Calculated values of volume per atom and density of states near the Fermi level are given below for 9 crystals of space group P3m1. All calculations were performed with rev-vdW-DF2 in VASP 6.6.1.

| crystal | volume per atom (Å³) | DOS within 0.2 eV of the Fermi level (states/eV per atom) |
|---|---|---|
| TaNbTe3S | 24.9 | 1.11 |
| TiNbTe2Se2 | 24.7 | 0.72 |
| VGeSnC | 17.9 | 0.58 |
| TaWSe2S2 | 19.9 | 0.44 |
| Hg2SnTe2Se | 27.8 | 0.28 |
| Nb2Mo2CN3 | 10.6 | 0.27 |
| WSn2Se3S3 | 22.8 | 0.22 |
| Si4SnPbC4 | 14.9 | 0.19 |
| AlInB2N4 | 9.2 | 0.06 |

The highest density of states near the Fermi level in the table is found for TaNbTe3S (1.11 states/eV per atom), the lowest for AlInB2N4 (0.06 states/eV per atom). Where the density of states near the Fermi level is higher, the volume per atom is usually larger too.

An exception is seen for TiNbTe2Se2 and Hg2SnTe2Se: TiNbTe2Se2 has the higher density of states near the Fermi level of the two (0.72 states/eV per atom against 0.28 states/eV per atom), yet its volume per atom is smaller (24.7 Å³ against 27.8 Å³). The mean density of states near the Fermi level is 0.70 states/eV per atom for the 3 crystals that contain tellurium and 0.29 states/eV per atom for all others.